# Results for crystals that contain strontium: densities of states near the Fermi level

The table below lists the densities of states near the Fermi level of 7 crystals that contain strontium, calculated with PBE in FLEUR MaX-R8.1. Before these calculations, the structures had been relaxed with another method, PBEsol. The mean atomic mass follows from the formula of each crystal, so it is not a calculated result.

```
crystal     structure  DOS within 0.2 eV of the Fermi level (states/eV per atom)  mean atomic mass (u)
Sr2InCdHg4       R-3m                                                       0.43                 150.6
SrPtRu           Imma                                                       0.70                 127.9
SrZrSb2          R-3m                                                       0.24                 105.6
SrNi2As2       P4/nmm                                                       0.64                  71.0
SrCo2Ge2       I4/mmm                                                       0.45                  70.1
SrNi2Ge2       I4/mmm                                                       0.64                  70.1
SrSi2        I4_1/amd                                                       0.28                  47.9
```

The density of states near the Fermi level and the mean atomic mass vary here without any evident relation to each other. The density of states near the Fermi level ranges from 0.24 states/eV per atom for SrZrSb2 to 0.70 states/eV per atom for SrPtRu.